Effective electron mass, shear modulus, elastic constant C12 and elastic constant C44 computed for crystals of space group R3m

For 11 crystals of space group R3m, the effective electron mass, shear modulus, elastic constant C12 and elastic constant C44 were calculated at the PBEsol level using VASP 6.6.1. The results are collected in the following table.

| crystal | electron mass (mₑ) | shear modulus (GPa) | C12 (GPa) | C44 (GPa) |
|---|---|---|---|---|
| Hf2CoAuSn2 | 1.0 | 69.2 | 99 | 73.4 |
| Hf2NiPtGe2 | 0.8 | 73.7 | 112 | 71.5 |
| Al2Ga2InP5 | 0.4 | 44.7 | 50 | 39.1 |
| AlGa4AsP4 | 0.4 | 49.6 | 50 | 43.6 |
| Al7Sb2As4P | 0.3 | 36.0 | 42 | 31.3 |
| Al4As3P | 0.3 | 40.9 | 49 | 36.0 |
| ScCdPS | 0.2 | 11.7 | 53 | 8.9 |
| Zn3HgSeS3 | 0.1 | 26.2 | 54 | 22.6 |
| AlGaIn3P5 | 0.1 | 37.2 | 47 | 32.8 |
| Zn5Te4Se | 0.1 | 24.6 | 36 | 21.5 |
| Cd2SeS | 0.1 | 16.4 | 45 | 13.9 |

As a rule, though not without exception, a crystal with a higher shear modulus also has a higher elastic constant C44. Compare Hf2NiPtGe2 and Hf2CoAuSn2: the shear modulus is 73.7 GPa for Hf2NiPtGe2 and 69.2 GPa for Hf2CoAuSn2, so Hf2NiPtGe2 has the higher shear modulus. Its elastic constant C44, however, is lower: 71.5 GPa against 73.4 GPa. For the 3 entries that contain sulfur, the shear modulus averages 18.1 GPa. For all other entries it averages 47.0 GPa.